## Calculated ionisation energy, minimum direct gap and electron affinity for films with (0001) faces that contain oxygen

This table holds the ionisation energy, minimum direct gap and electron affinity of 10 films with (0001) faces that contain oxygen, calculated with LDA in VASP.

| crystal | crystal structure | film | ionisation energy (eV) | minimum direct gap (eV) | electron affinity (eV) |
|---|---|---|---|---|---|
| LuAl3O6(0001) | – | 9 Å, Lu at the surface | 2.256 | 0.813 | 1.46 |
| ZnCd2Sn3O9(0001) | – | 15 Å, Zn at the surface | 7.278 | 1.618 | 5.69 |
| MgCd2Sn3O9(0001) | – | 15 Å, Mg at the surface | 6.404 | 1.728 | 4.71 |
| GeO2(0001) | P3_121 | 9.4 Å | 8.394 | 2.979 | 5.44 |
| ScInO3(0001) | R-3 | 14.2 Å | 6.505 | 2.996 | 3.51 |
| MgSnO3(0001) | R-3 | 18.6 Å | 6.303 | 3.118 | 3.29 |
| KLiNb2O6(0001) | – | 9 Å, K at the surface | 3.702 | 3.366 | 0.47 |
| Al3GaO6(0001) | – | 9 Å, Ga at the surface | 6.537 | 3.897 | 2.64 |
| LiNbO3(0001) | – | 9 Å, Li at the surface | 7.015 | 4.013 | 3.00 |
| La2O3(0001) | P-3m1 | 5.9 Å | 5.824 | 4.032 | 1.94 |

ZnCd2Sn3O9(0001) has the largest electron affinity in the table, 5.69 eV, and KLiNb2O6(0001) has the smallest electron affinity, 0.47 eV. As a rule in this table, a higher ionisation energy goes together with a larger electron affinity. One pair that does not fit is LiNbO3(0001) (ionisation energy 7.015 eV, electron affinity 3.00 eV) and MgCd2Sn3O9(0001) (ionisation energy 6.404 eV, electron affinity 4.71 eV). The ionisation energy of LiNbO3(0001) is higher, and still its electron affinity is smaller. The 3 crystals that contain tin have a mean electron affinity of 4.56 eV, the others one of 2.64 eV.